The table lists the minimum optical phonon frequency, shear modulus, density and mean nearest-neighbour distance of 11 crystals that contain sulfur, all calculated with PET-OMat-S in UPET.

<table>
<tr><th>crystal</th><th>structure</th><th>min. optical phonon at Γ (cm⁻¹)</th><th>shear modulus (GPa)</th><th>density (g/cm³)</th><th>mean nearest-neighbour distance (Å)</th></tr>
<tr><td>Ni2TeCS2</td><td>P2_1</td><td>49.30</td><td>31</td><td>5.67</td><td>2.021</td></tr>
<tr><td>MgCu4SeS4</td><td>R3m</td><td>28.15</td><td>13</td><td>4.19</td><td>2.282</td></tr>
<tr><td>Co3Sn2SeS</td><td>R3m</td><td>96.25</td><td>56</td><td>7.65</td><td>2.330</td></tr>
<tr><td>MgReS4</td><td>P2/m</td><td>110.39</td><td>43</td><td>5.23</td><td>2.353</td></tr>
<tr><td>NiS3</td><td>Pmmm</td><td>137.64</td><td>42</td><td>4.43</td><td>2.413</td></tr>
<tr><td>HfSnS4</td><td>I4_1/a</td><td>62.68</td><td>24</td><td>5.55</td><td>2.494</td></tr>
<tr><td>Nb2GeS</td><td>Imm2</td><td>136.22</td><td>78</td><td>7.15</td><td>2.560</td></tr>
<tr><td>Ca4NbSbS8</td><td>C2/m</td><td>-122.98</td><td>19</td><td>3.02</td><td>2.579</td></tr>
<tr><td>ZnHg5Se5S</td><td>Pm</td><td>18.41</td><td>16</td><td>7.18</td><td>2.614</td></tr>
<tr><td>KCrSeS</td><td>R3m</td><td>101.80</td><td>30</td><td>3.77</td><td>2.662</td></tr>
<tr><td>Sn4Te2SeS</td><td>P2/m</td><td>-55.61</td><td>22</td><td>5.92</td><td>3.035</td></tr>
</table>

As the minimum optical phonon frequency grows, the shear modulus tends to grow with it, though not in every case. Compare MgCu4SeS4 and Ca4NbSbS8: the minimum optical phonon frequency is 28.15 cm⁻¹ for MgCu4SeS4 and -122.98 cm⁻¹ for Ca4NbSbS8, while the shear modulus is 13 GPa and 19 GPa. Against the tendency, the shear modulus of MgCu4SeS4 is lower. Another exception appears for NiS3 and Co3Sn2SeS. The minimum optical phonon frequency of NiS3 is higher (137.64 cm⁻¹ against 96.25 cm⁻¹), while its shear modulus of 42 GPa is lower than the 56 GPa of Co3Sn2SeS. Negative entries in the phonon table stand for imaginary frequencies. Where they appear, the structure is not stable in this form.